**Comparing band gaps among crystals of space group Cmcm**

The following table gives calculated values for the band gaps of 6 crystals of space group Cmcm. The calculations were carried out in GPAW 26.7.0 with HSE06@PBE. The geometry of each crystal was fixed in advance by a relaxation with rev-vdW-DF2. The mean atomic mass is included for comparison. It is fixed by the formula and is not a computed result.

```
crystal  band gap (eV)  mean atomic mass (u)
SnSe              0.54                    99
GeTe              0.56                   100
GeSe              0.79                    76
GeS               0.86                    52
YGaBN3            1.77                    35
AlGaBN3           3.60                    25
```

The table suggests an inverse connection between mean atomic mass and band gap. Crystals with a higher mean atomic mass usually show a smaller band gap. Not every crystal fits this picture. For GeTe the mean atomic mass is 100 u, which is higher than the 99 u of SnSe, but for SnSe the band gap is 0.54 eV, and that of GeTe, 0.56 eV, is larger. The series GeS 0.86 eV, GeSe 0.79 eV, GeTe 0.56 eV is instructive. Only one element changes, moving down a group of the periodic table, and the band gap falls at every step.